The shear modulus, elastic constant C12 and mean nearest-neighbour distance in this table rest on calculations with PET-MAD-S 1.6 in UPET and cover 12 crystals of space group Pm-3m.

| crystal | shear modulus (GPa) | C12 (GPa) | mean nearest-neighbour distance (Å) |
|---|---|---|---|
| Ti3AlGe | 29 | 12.58 | 2.523 |
| Li3TlTe3 | 13 | 12.64 | 3.001 |
| Sr3GeSe4 | 31 | 15.62 | 3.076 |
| Y4PSe3 | 33 | 18.65 | 2.869 |
| Y4PTe3 | 27 | 18.68 | 3.023 |
| SrB6 | 106 | 20.81 | 1.900 |
| Ti3AlSi | 42 | 21.72 | 2.484 |
| Y4PS3 | 46 | 24.84 | 2.781 |
| CdPb3S4 | 29 | 24.91 | 2.936 |
| Se | 17 | 48.81 | 2.816 |
| Y3InN4 | 115 | 82.51 | 2.424 |
| Ga3InN4 | 134 | 180.20 | 2.174 |

Crystals with a larger mean nearest-neighbour distance tend to have a lower shear modulus, though not in every case. One exception involves Sr3GeSe4 and Se. The mean nearest-neighbour distance of Sr3GeSe4 (3.076 Å) exceeds that of Se (2.816 Å), while its shear modulus (31 GPa) is higher than that of Se (17 GPa). Y4PSe3 and Ti3AlGe also break the tendency. The mean nearest-neighbour distance of Y4PSe3 is larger (2.869 Å against 2.523 Å), but its shear modulus is higher, at 33 GPa against 29 GPa.